Table lists 7 crystals that contain selenium with minimum direct gaps, calculated with HISS+SOC in the unnamed plane-wave code. Input structures: relaxed with r2SCAN. Note on mean atomic mass: derived from the formula only.

<table>
<tr><th>crystal</th><th>mean atomic mass (u)</th><th>minimum direct gap (eV)</th></tr>
<tr><td>Ge3Se2S (C2/m)</td><td>68.0</td><td>0.3</td></tr>
<tr><td>Pb3Se2S (C2/m)</td><td>135.3</td><td>0.4</td></tr>
<tr><td>PbSe2 (I4/mcm)</td><td>121.7</td><td>0.7</td></tr>
<tr><td>Cd3Se2S (C2/m)</td><td>87.9</td><td>1.1</td></tr>
<tr><td>ZnCu2GeSe4 (I-4)</td><td>72.6</td><td>1.4</td></tr>
<tr><td>ZnGaAgSe3 (Cm)</td><td>80.0</td><td>1.5</td></tr>
<tr><td>ZnCd2Se3 (P3m1)</td><td>87.9</td><td>1.8</td></tr>
</table>

Of all entries, ZnCd2Se3 has the largest minimum direct gap and Ge3Se2S the smallest (1.8 eV and 0.3 eV). Checked minimum direct gap against mean atomic mass: no clear connection in these data.